Table of density of states near the Fermi level, defect formation energy and maximum shift of a host atom for point defects in crystals that contain oxygen

In the table, 6 point defects in crystals that contain oxygen are given with their density of states near the Fermi level, defect formation energy and maximum shift of a host atom, which were obtained from PBE calculations in Quantum ESPRESSO 7.5.

| crystal | crystal structure | defect | DOS within 0.4 eV of the Fermi level (states/eV per atom) | defect formation energy (eV) | max. shift of a host atom (Å) |
|---|---|---|---|---|---|
| Li2VZnO4 | P-6m2 | Li vacancy, cell of 31 atoms | 0.1 | 2.67 | 0.232 |
| Zr4H7O | P-43m | Zr interstitial, cell of 25 atoms | 0.2 | 6.44 | 0.959 |
| Ti2O3 | R-3c | O vacancy, cell of 39 atoms | 0.5 | 5.82 | 0.076 |
| HfIrRu2O8 | Pmmm | O vacancy (next to 3 Ru), cell of 23 atoms | 0.6 | 3.61 | 0.207 |
| RuO2 | P4_2/mnm | O vacancy, cell of 23 atoms | 0.7 | 2.02 | 0.056 |
| Zr10Al6O | P-31m | Al-on-Zr antisite (site 3 of 3), cell of 34 atoms | 0.8 | -0.16 | 0.075 |

Crystals with a larger maximum shift of a host atom tend to have a lower density of states near the Fermi level. An exception is found for the Zr interstitial in Zr4H7O and the Li vacancy in Li2VZnO4: the maximum shift of a host atom of the Zr interstitial in Zr4H7O is larger (0.959 Å against 0.232 Å), yet its density of states near the Fermi level is higher (0.2 states/eV per atom against 0.1 states/eV per atom). Among the listed crystals, the maximum shift of a host atom is largest for the Zr interstitial in Zr4H7O, at 0.959 Å, and smallest for the O vacancy in RuO2, at 0.056 Å. Defect energies are for neutral defects, with atoms exchanged with the pure elements.